### Calculated lattice parameter b, lattice parameter c and mean nearest-neighbour distance for crystals of space group Cmmm that contain selenium

For 6 crystals of space group Cmmm that contain selenium, I calculated the lattice parameter b, lattice parameter c and mean nearest-neighbour distance with AM05 in VASP, and the results are in the table below.

| crystal | b (Å) | c (Å) | mean nearest-neighbour distance (Å) |
|---|---|---|---|
| VCoSe4 | 8.08 | 3.49 | 2.352 |
| NbPSe4 | 8.78 | 3.59 | 2.524 |
| NbAsSe4 | 9.00 | 3.65 | 2.569 |
| NbBiSe4 | 9.41 | 3.80 | 2.610 |
| Sn4TeSeS2 | 11.92 | 4.22 | 2.947 |
| Pb4TeSeS2 | 12.25 | 4.33 | 3.031 |

Without a single exception, the order by lattice parameter b matches the order by mean nearest-neighbour distance. Averaged over the 3 crystals that contain niobium, the lattice parameter b comes to 9.06 Å. For the rest it is 10.75 Å. The largest lattice parameter b belongs to Pb4TeSeS2 (12.25 Å), while VCoSe4 has the smallest (8.08 Å).